This section collects density and mean nearest-neighbour distance for 6 crystals that contain rhodium. The values are results of revPBE calculations carried out with SIESTA 5.4.2.

<table>
<tr><th>crystal</th><th>density (g/cm³)</th><th>mean nearest-neighbour distance (Å)</th></tr>
<tr><td>ZnRh2O4 (spinel)</td><td>6.8</td><td>2.06</td></tr>
<tr><td>CuRhO2 (I4_1/amd)</td><td>7.4</td><td>2.11</td></tr>
<tr><td>LiRhO2 (Fd-3m)</td><td>5.8</td><td>2.13</td></tr>
<tr><td>Co3Rh (P-6m2)</td><td>9.5</td><td>2.52</td></tr>
<tr><td>NbRh3 (Cu3Au type)</td><td>11.2</td><td>2.77</td></tr>
<tr><td>ZrRh (CsCl type)</td><td>8.9</td><td>2.87</td></tr>
</table>

There is a general tendency for the mean nearest-neighbour distance to be larger in crystals whose density is higher. Against this trend, ZnRh2O4 has a higher density than LiRhO2 (6.8 g/cm³ versus 5.8 g/cm³), and still the mean nearest-neighbour distance of ZnRh2O4 is smaller: 2.06 Å against 2.13 Å. The density ranges from 5.8 g/cm³ for LiRhO2 to 11.2 g/cm³ for NbRh3.